Films with (001) faces: mean nearest-neighbour distance and surface energy

Below are 9 films with (001) faces with their mean nearest-neighbour distance and surface energy. We computed them with PET-OMat-S, using UPET.

<table>
<tr><th>crystal</th><th>crystal structure</th><th>film</th><th>mean nearest-neighbour distance (Å)</th><th>surface energy (J/m²)</th></tr>
<tr><td>Sr(001)</td><td>bcc</td><td>16.3 Å</td><td>4.10</td><td>0.29</td></tr>
<tr><td>In(001)</td><td>I4/mmm</td><td>9.1 Å</td><td>3.34</td><td>0.37</td></tr>
<tr><td>PbTe(001)</td><td>rock salt</td><td>16.4 Å</td><td>3.17</td><td>0.14</td></tr>
<tr><td>YBi(001)</td><td>rock salt</td><td>18.7 Å</td><td>3.13</td><td>0.47</td></tr>
<tr><td>Hf2Au(001)</td><td>I4/mmm</td><td>5.9 Å</td><td>2.92</td><td>2.37</td></tr>
<tr><td>TiSi(001)</td><td>Pnma</td><td>9.9 Å</td><td>2.47</td><td>2.31</td></tr>
<tr><td>Fe(001)</td><td>fcc</td><td>10.2 Å</td><td>2.44</td><td>2.54</td></tr>
<tr><td>ScN(001)</td><td>rock salt</td><td>13.5 Å</td><td>2.21</td><td>1.16</td></tr>
<tr><td>VO2(001)</td><td>rutile</td><td>4.2 Å</td><td>1.82</td><td>1.67</td></tr>
</table>

A larger mean nearest-neighbour distance tends to go with a lower surface energy. Compare Hf2Au(001) and ScN(001). Hf2Au(001) has a larger mean nearest-neighbour distance (2.92 Å, against 2.21 Å for ScN(001)), but a higher surface energy (2.37 J/m², against 1.16 J/m²). The surface energy is highest for Fe(001), with 2.54 J/m², and lowest for PbTe(001), with 0.14 J/m².